**Computed formation energy, density of states near the Fermi level and maximum atomic spin moment for crystals of three elements**

We calculated the formation energy, density of states near the Fermi level and maximum atomic spin moment of 9 crystals of three elements. The method was PBE, and the runs were done in VASP. Keep in mind that the mean atomic mass is not computed. It is fixed by the formula.

```
crystal           formation energy (eV/atom)  DOS within 0.2 eV of the Fermi level (states/eV per atom)  mean atomic mass (u)  max. spin moment of an atom (μB)
AlFe3C (Pm-3m)                         -0.19                                                      0.899                  41.3                               1.1
Mn3SnC (Pm-3m)                         -0.06                                                      0.806                  59.1                               1.1
FeCoB2 (Pmc2_1)                        -0.37                                                      0.546                  34.1                               1.1
Fe3RuN (C2)                             0.21                                                      0.896                  56.5                               2.5
TiMnN (I-4m2)                          -0.82                                                      0.574                  38.9                               2.8
Fe2Ni5Rh (Pmmm)                        -0.07                                                      0.748                  63.5                               2.9
Fe5Pd3Pt2 (R-3m)                       -0.01                                                      1.202                  98.9                               3.1
Fe5NiRh4 (P4/m)                        -0.01                                                      1.149                  75.0                               3.2
Mn2NiAg (P4/mmm)                        0.13                                                      0.657                  69.1                               3.7
```

Look at the 3 crystals that contain nickel. On average their maximum atomic spin moment is 3.3 μB. For the rest it is 1.9 μB. The mean atomic mass and the maximum atomic spin moment tend to move together. A higher mean atomic mass usually comes with a larger maximum atomic spin moment. There can be exceptions. Mn3SnC and TiMnN break the pattern. The mean atomic mass of Mn3SnC is higher: 59.1 u against 38.9 u. But its maximum atomic spin moment is smaller: 1.1 μB against 2.8 μB.